Minimum direct gaps of crystals that contain fluorine

vdW-DF-cx calculations in VASP give the minimum direct gaps of the 8 crystals that contain fluorine listed here. The structures were relaxed beforehand with r2SCAN. The mean atomic mass is not a calculated result but follows from the formula.

```
crystal    structure  mean atomic mass (u)  minimum direct gap (eV)
K2SnF6         Fm-3m                    35                     5.70
RbNaBeF4        P6_3                    28                     6.45
Cs2SnF6        Fm-3m                    55                     5.83
CsNaBeF4        P6_3                    34                     6.55
NaBeAgF4        P6_3                    31                     2.61
Tl2SnF6        Fm-3m                    71                     4.49
KNaBeF4         P6_3                    21                     6.46
Na2H3CO4F     P2_1/m                    13                     5.50
```

No clear link between mean atomic mass and minimum direct gap appears in these data. The series KNaBeF4 6.46 eV, RbNaBeF4 6.45 eV, CsNaBeF4 6.55 eV replaces one element by the next in its group, yet the minimum direct gap follows no single direction.